Below are maximum zone-centre phonon frequency without LO shift, shear modulus and Poisson's ratio for 13 crystals that contain carbon. The values come from PET-MAD-S 1.6+D3(BJ) calculations run in UPET 0.3.1.

| crystal | structure | max. phonon at Γ, no LO shift (cm⁻¹) | shear modulus (GPa) | Poisson's ratio |
|---|---|---|---|---|
| TiSi4C5 | R3m | 902.6 | 137 | 0.223 |
| ZrSiC2 | R3m | 786.5 | 60 | 0.333 |
| Si2Ge2SnC | P3m1 | 749.2 | 55 | 0.244 |
| BaCd2SeC | P3m1 | 437.7 | 33 | 0.264 |
| Ca4CBr4 | I4/mmm | 372.4 | 27 | 0.257 |
| LiC2N3 | Cmcm | 2375.4 | 20 | 0.256 |
| AgC2N3 | Cmcm | 2329.7 | 10 | 0.321 |
| HgH4C3NF2 | P-1 | 3196.2 | 9 | 0.345 |
| CuC2N3 | Cmcm | 2334.1 | 6 | 0.329 |
| HgH4C3I2N | P-1 | 3146.2 | 4 | 0.309 |
| SnAs2H22C16Br6F2 | P-1 | 3197.5 | 4 | 0.306 |
| H6Se4C13 | P-1 | 3223.0 | 4 | 0.330 |
| C5Br4 | P2_1/c | 1510.9 | 4 | 0.346 |

Mean shear modulus: 84 GPa for the 3 crystals that contain silicon, 12 GPa for the others. Crystals with a higher maximum zone-centre phonon frequency without LO shift mostly have a lower shear modulus. The tendency does not always hold. For TiSi4C5, the maximum zone-centre phonon frequency without LO shift is higher than for Ca4CBr4 (902.6 cm⁻¹ against 372.4 cm⁻¹), and still its shear modulus is higher (137 GPa against 27 GPa).